# Crystals that contain indium: volume per atom and density

For 14 crystals that contain indium the table gives volume per atom and density. The numbers were calculated with optB88-vdW, run in CP2K. Mean atomic mass is read off the composition, so it is not a result of the runs.

| crystal | volume per atom (Å³) | mean atomic mass (u) | density (g/cm³) |
|---|---|---|---|
| In3Pt2Sn (R3m) | 23.333 | 142 | 10.122 |
| Lu3InP (Pm-3m) | 26.151 | 134 | 8.518 |
| InAuTe2 (I-42d) | 35.016 | 142 | 6.722 |
| ScInN2 (R-3m) | 12.307 | 47 | 6.335 |
| InBN2 (P-4m2) | 10.292 | 38 | 6.197 |
| InCuTe2 (I-42d) | 31.949 | 108 | 5.634 |
| AlInSb2N4 (P3m1) | 16.729 | 55 | 5.476 |
| TaInAs2Cl2 (Pm) | 26.837 | 86 | 5.326 |
| InCd2AgSe4 (I-42m) | 29.751 | 95 | 5.326 |
| LiIn2BiSeS (Imm2) | 29.579 | 93 | 5.208 |
| InF3 (R-3c) | 14.548 | 43 | 4.903 |
| ScInPI (P4mm) | 30.732 | 79 | 4.291 |
| Al3InAs2P2 (P3m1) | 23.559 | 51 | 3.591 |
| AlInP2 (P-4m2) | 23.560 | 51 | 3.590 |

The volume per atom spans from InBN2, at 10.292 Å³, to InAuTe2, at 35.016 Å³. A higher mean atomic mass usually comes with a larger volume per atom here, with some exceptions. Compare In3Pt2Sn and ScInPI. The mean atomic mass of In3Pt2Sn is higher (142 u against 79 u), but its volume per atom is smaller (23.333 Å³ against 30.732 Å³).